A comparison of effective electron mass and minimum direct gap across crystals that contain titanium

Calculations with r2SCAN+rVV10 in VASP provide the effective electron mass and minimum direct gap of 10 crystals that contain titanium, which are set out in the table below. The crystal structures used in these calculations had previously been relaxed with PBE. Whereas the other quantities were calculated, the mean atomic mass is obtained directly from the formula of each crystal.

```
crystal     structure  mean atomic mass (u)  electron mass (mₑ)  minimum direct gap (eV)
Sr2ZrTiO6        Amm2                 41.03               0.735                    2.875
Ba3ZrTi2O9       Pmm2                 49.53               0.828                    2.949
SrTiO3           Imma                 36.70               0.641                    2.275
Zr3Ti2O10      I4/mmm                 35.29               2.102                    1.843
TiSnPb2O6       Fm-3m                 67.70               0.312                    2.978
ZrTiGe2O6        Amm2                 38.03               0.401                    1.835
Ba2SrTi3O9      P-3m1                 43.32               0.631                    2.316
Mg2Ti3O8       P6_3mc                 24.63               2.255                    3.157
TiSi3C4          P3m1                 22.52               0.908                    1.600
TiSnPb2O6        Amm2                 67.70               0.469                    2.126
```

On the whole, crystals with a higher mean atomic mass tend to have a smaller effective electron mass, although the tendency is not without exceptions. The comparison between Ba3ZrTi2O9 and ZrTiGe2O6 does not fit this picture. The mean atomic mass of Ba3ZrTi2O9 is 49.53 u, higher than the 38.03 u of ZrTiGe2O6, but the effective electron mass of Ba3ZrTi2O9 is larger, at 0.828 mₑ compared with 0.401 mₑ. Of all the crystals listed, Mg2Ti3O8 shows the largest effective electron mass (2.255 mₑ), while the smallest effective electron mass belongs to TiSnPb2O6 (Fm-3m) (0.312 mₑ).